## Distance to the site's neighbours and substitution energy for indium-doped crystals that contain tin

This table collects calculated distance to the site's neighbours and substitution energy for 9 indium-doped crystals that contain tin, obtained with MACE-MPA-0 as implemented in MACE 0.3.16.

```
crystal     crystal structure                             defect  mean distance to neighbours (Å)  substitution energy (eV)
Si3SnO8                  Immm         In-doped, cell of 48 atoms                            2.071                     1.212
Ba2TiSnO6               Fm-3m         In-doped, cell of 40 atoms                            2.179                     1.089
Sn2PbC3                  P3m1         In-doped, cell of 24 atoms                            2.272                     0.990
Si5Ge7Sn2                Imm2         In-doped, cell of 28 atoms                            2.626                     0.547
MgSnAs2                 I-42d         In-doped, cell of 32 atoms                            2.654                    -0.145
SnAsSe3                     –  In-doped, sheet, cell of 30 atoms                            2.820                    -1.100
Pd5SnP                 P4/mmm         In-doped, cell of 28 atoms                            2.883                    -0.104
AgSn2                fluorite         In-doped, cell of 24 atoms                            2.953                    -0.130
La3Co4Sn13              Pm-3n         In-doped, cell of 40 atoms                            3.303                     0.047
```

Where the distance to the site's neighbours is larger, the substitution energy is in most cases lower. For In-doped La3Co4Sn13 and In-doped MgSnAs2, the tendency is reversed. Although In-doped La3Co4Sn13 has the larger distance to the site's neighbours (3.303 Å against 2.654 Å), its substitution energy of 0.047 eV is higher than that of In-doped MgSnAs2, -0.145 eV. Among these crystals, the highest substitution energy belongs to In-doped Si3SnO8, at 1.212 eV, and the lowest to In-doped SnAsSe3, at -1.100 eV. Only neutral defects are considered. The energies take the pure elements as the source and sink of exchanged atoms.